Results on change in volume per atom, distance to the site's neighbours and substitution energy for point defects in crystals that contain tin

Listed below are the change in volume per atom, distance to the site's neighbours and substitution energy of 14 point defects in crystals that contain tin. All values are calculated, with PBE as the method and the unnamed code as the program.

```
crystal	crystal structure	defect	change in volume (%)	mean distance to neighbours (Å)	substitution energy (eV)
Na2CoSnO4	C2/m	Al-doped, cell of 32 atoms	-0.8	1.9999	-4.280
SiGe2Sn3N8	Pm	V-doped, cell of 42 atoms	-0.8	1.8797	-2.189
HfGe2Sn	R3m	Al-doped, cell of 28 atoms	-1.5	2.5448	-0.281
GeSn	R-3m	Ga-doped, cell of 28 atoms	-2.0	2.5962	-0.190
Si2Ge2Sn	R3m	Al-doped, cell of 30 atoms	0.1	2.5653	-0.114
Sn4As3	R-3m	Cd-doped, cell of 28 atoms	-1.0	2.8245	0.211
Cu8Ag3AuSn4	Cm	Cd-doped, cell of 32 atoms	1.0	2.9281	0.265
GaSn	I-4m2	Zn-doped, cell of 32 atoms	-1.0	2.7936	0.366
Si3SnO8	Immm	Al-doped, cell of 48 atoms	1.2	1.9179	0.401
Ge7Sn	Amm2	Tl-doped, cell of 32 atoms	0.3	2.6429	1.006
Mg2SiSnO6	R3	Al-doped, cell of 40 atoms	1.3	1.9460	1.525
SiGeSnN4	P2_1/m	Sb-doped, cell of 28 atoms	1.2	2.0668	1.915
Cd2GeSnO6	R3	Bi-doped, cell of 40 atoms	5.2	2.1820	2.516
Ba2ZrSnO6	Fm-3m	Cl-doped, cell of 40 atoms	4.8	2.4234	4.970
```

At the upper end of the range, Bi-doped Cd2GeSnO6 reaches a change in volume per atom of 5.2 %. At the lower end stands Ga-doped GeSn, with -2.0 %. Where the substitution energy is higher, the change in volume per atom is usually larger too. The comparison of Ga-doped GeSn with Al-doped Na2CoSnO4 runs against this tendency. Although the substitution energy of Ga-doped GeSn is higher, at -0.190 eV compared with -4.280 eV, its change in volume per atom of -2.0 % is smaller than the -0.8 % of Al-doped Na2CoSnO4. The defects treated here are neutral. The energies correspond to atoms exchanged with the pure elements.